The following table summarises the elastic constant C12, Poisson's ratio and lattice parameter a of 10 crystals of space group R3 that contain oxygen, each calculated with rigid-ion Morse as implemented in LAMMPS.

```
crystal,C12 (GPa),Poisson's ratio,a (Å)
ZrMn2SnO6,105.99,0.27,5.402
TiMn2SnO6,112.71,0.27,5.313
CaZnSn2O6,116.09,0.30,5.392
MgTiZnSnO6,120.58,0.31,5.180
MgTi2CoO6,125.83,0.30,5.097
Ti2CoNiO6,129.26,0.30,5.087
SrTiFe2O6,130.41,0.30,5.268
ZrTiNi2O6,131.65,0.30,5.225
Zn4SiGeSn2O12,141.49,0.29,5.049
Cr3FeO6,167.00,0.29,4.990
```

The lattice parameter a is largest for ZrMn2SnO6 (5.402 Å) and smallest for Cr3FeO6 (4.990 Å). In most cases, a higher elastic constant C12 goes together with a smaller lattice parameter a.

SrTiFe2O6 is an exception to this trend: its elastic constant C12 is higher than that of MgTiZnSnO6 (130.41 GPa against 120.58 GPa), yet its lattice parameter a is larger (5.268 Å against 5.180 Å). Averaged over the 5 crystals that contain tin, the lattice parameter a is 5.267 Å. For the others, the mean is 5.133 Å.